The entries in the table are the volume per atom and band gap on the k-point mesh of 11 crystals of four elements, computed with PBE+U in VASP 6.6.1. A gap below 0.1 eV counts as zero.

```
crystal     structure  volume per atom (Å³)  gap on the k-point mesh (eV)
GdEr3SeS5      P2_1/m                  23.6                          0.98
Cs3FeNiO4        Cmcm                  21.7                          1.56
Cs2CaMnF6      P4/mmm                  18.1                          4.79
CsNa2NiF5      P4/mbm                  16.2                          2.89
RbBa2V3O10     P4/mmm                  14.2                          0.42
Ca2Fe2PbO7     Cmc2_1                  12.5                          0.63
Li2FeCoF7        Imma                  12.2                          1.98
KFeSi2O6         C2/c                  11.9                          2.88
LaY3Mn4O12      P-42m                  11.7                          0.00
Mg3Mn3CrO8       C2/m                  10.7                          0.00
Li3CoB3O7         P-1                   9.8                          3.06
```

The largest volume per atom in the table belongs to GdEr3SeS5 (23.6 Å³), the smallest to Li3CoB3O7 (9.8 Å³). Knowing the band gap on the k-point mesh of a crystal in this table tells us little about its volume per atom. Taking the 3 crystals that contain caesium as one group and the rest as another, the mean volume per atom comes to 18.7 Å³ and 13.3 Å³.